### Computed maximum atomic spin moments of crystals that contain tellurium

The table below lists the maximum atomic spin moments of 11 crystals that contain tellurium, calculated with PBEsol in FLEUR MaX-R8.1. The crystal structures were relaxed beforehand with PBE, a different method from the one used for these calculations. Keep in mind that the mean atomic mass is given by the formula. It is not an output of the calculations.

\begin{tabular}{lrrr}
\hline
crystal & structure & mean atomic mass (u) & max. spin moment of an atom (μB) \\
\hline
Li2FeTe2 & P-4m2 & 65.0 & 3.311 \\
Mn2TeSe & R3m & 79.1 & 4.367 \\
FeNiTeSe & P3m1 & 80.3 & 2.324 \\
Gd2TeO2 & I4/mmm & 94.8 & 6.890 \\
V2Te3 & R-3 & 96.9 & 2.010 \\
Mn2CdTe3 & P-3m1 & 100.8 & 4.236 \\
CrAgTe2 & R3m & 103.8 & 2.982 \\
MnCdTe2 & P3m1 & 105.6 & 4.382 \\
MnCdTe2 & R-3m & 105.6 & 4.145 \\
MnCdTe2 & P4/mmm & 105.6 & 4.350 \\
TaVTe8 & P422 & 125.3 & 0.513 \\
\hline
\end{tabular}

The mean atomic mass does not follow the maximum atomic spin moment in any clear way here. The maximum atomic spin moment is practically the same for Mn2TeSe (4.367 μB) and for MnCdTe2 (P3m1) (4.382 μB). Even so, the mean atomic mass of Mn2TeSe is 79.1 u and that of MnCdTe2 (P3m1) is 105.6 u.